This memo reports the maximum gap near the Fermi level and maximum atomic spin moment of 7 point defects in crystals that contain silicon. All values were calculated with RPBE using Quantum ESPRESSO. The geometries were taken from an earlier relaxation with PBEsol.

| crystal | crystal structure | defect | max. gap near the Fermi level (eV) | max. spin moment of an atom (μB) |
|---|---|---|---|---|
| HfSiO4 | I4_1/a | H interstitial, cell of 25 atoms | 4.92 | 0.136 |
| Si3Ge3N8 | P-6 | N vacancy (next to 3 Si), cell of 27 atoms | 2.12 | 0.049 |
| Si3N4 | P6_3/m | 12.5% C | 2.77 | 0.372 |
| Si3GeO8 | C2 | Si vacancy (site 1 of 2), cell of 23 atoms | 2.85 | 0.766 |
| ZnSiO3 | Imm2 | Zn vacancy, cell of 29 atoms | 3.07 | 0.259 |
| SiGeO4 | C222_1 | Sb-doped, cell of 24 atoms | 2.36 | 0.198 |
| Mg2SiSnN4 | I-4 | Sn vacancy, cell of 31 atoms | 0.86 | 0.520 |

The maximum gap near the Fermi level ranges from 0.86 eV for the Sn vacancy in Mg2SiSnN4 to 4.92 eV for the H interstitial in HfSiO4. From these data, no systematic connection between maximum gap near the Fermi level and maximum atomic spin moment can be identified. Averaged over the 4 crystals that contain oxygen, the maximum gap near the Fermi level is 3.30 eV. For the others, the average is 1.92 eV.